Computed change in volume per atom, substitution energy and distance to the site's neighbours for magnesium-doped crystals that contain antimony

The table lists the change in volume per atom, substitution energy and distance to the site's neighbours of 9 magnesium-doped crystals that contain antimony, calculated with PET-OMat-S in UPET.

```json
[
  {"crystal": "AlGaSbP", "crystal structure": "R3m", "defect": "Mg-doped, cell of 28 atoms", "change in volume (%)": 0.28, "substitution energy (eV)": 0.580, "mean distance to neighbours (Å)": 2.656},
  {"crystal": "AlGa2SbAs2", "crystal structure": "P3m1", "defect": "Mg-doped, cell of 24 atoms", "change in volume (%)": 0.76, "substitution energy (eV)": 0.376, "mean distance to neighbours (Å)": 2.682},
  {"crystal": "AlGa5Sb6", "crystal structure": "Cm", "defect": "Mg-doped, cell of 24 atoms", "change in volume (%)": 1.10, "substitution energy (eV)": 0.203, "mean distance to neighbours (Å)": 2.763},
  {"crystal": "AlIn2Sb2As", "crystal structure": "P3m1", "defect": "Mg-doped, +2% biaxial strain in the (0001) plane, cell of 24 atoms", "change in volume (%)": 0.04, "substitution energy (eV)": 0.054, "mean distance to neighbours (Å)": 2.745},
  {"crystal": "GaIn2Sb3", "crystal structure": "P3m1", "defect": "Mg-doped, cell of 24 atoms", "change in volume (%)": 0.74, "substitution energy (eV)": -0.072, "mean distance to neighbours (Å)": 2.829},
  {"crystal": "GaInSb2", "crystal structure": "R3m", "defect": "Mg-doped, cell of 28 atoms", "change in volume (%)": 0.58, "substitution energy (eV)": -0.118, "mean distance to neighbours (Å)": 2.841},
  {"crystal": "Al4In4Sb3AsP4", "crystal structure": "R3m", "defect": "Mg-doped, cell of 32 atoms", "change in volume (%)": -0.34, "substitution energy (eV)": -0.233, "mean distance to neighbours (Å)": 2.615},
  {"crystal": "Ga2In2SbAs3", "crystal structure": "R3m", "defect": "Mg-doped, cell of 32 atoms", "change in volume (%)": -0.67, "substitution energy (eV)": -0.261, "mean distance to neighbours (Å)": 2.596},
  {"crystal": "SrZn2Sb2", "crystal structure": "P-3m1", "defect": "Mg-doped, cell of 30 atoms", "change in volume (%)": 0.87, "substitution energy (eV)": -0.635, "mean distance to neighbours (Å)": 2.838}
]
```

Mg-doped Ga2In2SbAs3 marks the lower end of the change in volume per atom values with -0.67 %, and Mg-doped AlGa5Sb6 the upper end with 1.10 %. Where the change in volume per atom is larger, the distance to the site's neighbours is mostly larger too. The tendency does not hold between Mg-doped AlGa5Sb6 and Mg-doped GaInSb2: the change in volume per atom is 1.10 % for Mg-doped AlGa5Sb6 and 0.58 % for Mg-doped GaInSb2, but the distance to the site's neighbours is 2.763 Å for Mg-doped AlGa5Sb6 and 2.841 Å for Mg-doped GaInSb2, so Mg-doped AlGa5Sb6 has the smaller distance to the site's neighbours. For the 4 crystals that contain arsenic, the mean change in volume per atom comes to -0.05 %. The remaining crystals average 0.71 %. All defects carry no charge. Their energies assume that atoms are exchanged with the pure elements.